### Calculated distance to the site's neighbours and change in volume per atom of point defects in crystals that contain titanium

Below are 9 point defects in crystals that contain titanium. For each, distance to the site's neighbours and change in volume per atom were calculated with PET-OMat-S, using UPET.

| crystal | crystal structure | defect | mean distance to neighbours (Å) | change in volume (%) |
|---|---|---|---|---|
| Ti3NiO6 | R3 | 16.7% N | 1.9866 | -0.04 |
| BaSrTi2O6 | R3m | Sb-doped, cell of 30 atoms | 2.0123 | 0.01 |
| Ba2HfTiO6 | Amm2 | Sb-doped, cell of 40 atoms | 2.0403 | 0.21 |
| Hf4TiN5 | R-3m | 20% C | 2.2175 | 1.44 |
| Zr2TiPtSi4 | Pm | 12.5% Zn | 2.6876 | 0.02 |
| Ti3Sb | Pm-3n | 25% P | 2.7173 | -3.43 |
| TiAlCoPt | Pmmm | 25% Sc | 2.7829 | 1.99 |
| TiNbCo4 | F-43m | Ta-doped, cell of 24 atoms | 2.7978 | -0.05 |
| Ti2SbP | P6_3/mmc | Sn-doped, cell of 32 atoms | 2.8486 | -0.01 |

The distance to the site's neighbours is largest for Sn-doped Ti2SbP (2.8486 Å) and smallest for Ti3NiO6 with 16.7% N (1.9866 Å). The distance to the site's neighbours and the change in volume per atom show no clear relation in this table. Compare Zr2TiPtSi4 with 12.5% Zn and Ti3Sb with 25% P. The distance to the site's neighbours is 2.6876 Å and 2.7173 Å, nearly equal. The change in volume per atom is 0.02 % and -3.43 %, clearly different. The mean distance to the site's neighbours is 2.0131 Å for the 3 crystals that contain oxygen. It is 2.6753 Å for the rest.